For 6 crystals of four elements, the effective hole mass and band gap were calculated with AM05 using Quantum ESPRESSO, and the results are given below. These calculations start from structures relaxed with another method, r2SCAN. The column for mean atomic mass is derived from the formula alone.

\begin{tabular}{lrrr}
\hline
crystal & hole mass (mₑ) & band gap (eV) & mean atomic mass (u) \\
\hline
AgHgBiS3 (Cc) & 0.769 & 1.14 & 102.27 \\
LaCuSO (P4/nmm) & 0.766 & 1.63 & 62.63 \\
La2ScAlO6 (P4/mmm) & 0.750 & 2.85 & 44.58 \\
LaCuSeO (P4/nmm) & 0.566 & 1.46 & 74.36 \\
Y3Sc2InN6 (Cm) & 0.388 & 0.43 & 46.29 \\
Ca6Si2SO (C2/m) & 0.204 & 0.60 & 34.47 \\
\hline
\end{tabular}

The effective hole mass ranges from 0.204 mₑ for Ca6Si2SO to 0.769 mₑ for AgHgBiS3. Where the mean atomic mass is higher, the effective hole mass is usually larger too. Compare LaCuSeO and LaCuSO: the mean atomic mass is 74.36 u for LaCuSeO and 62.63 u for LaCuSO, yet the effective hole mass of LaCuSeO, 0.566 mₑ, is smaller than that of LaCuSO, 0.766 mₑ. A mean effective hole mass of 0.694 mₑ holds for the 3 crystals that contain lanthanum, and a mean of 0.454 mₑ for all others.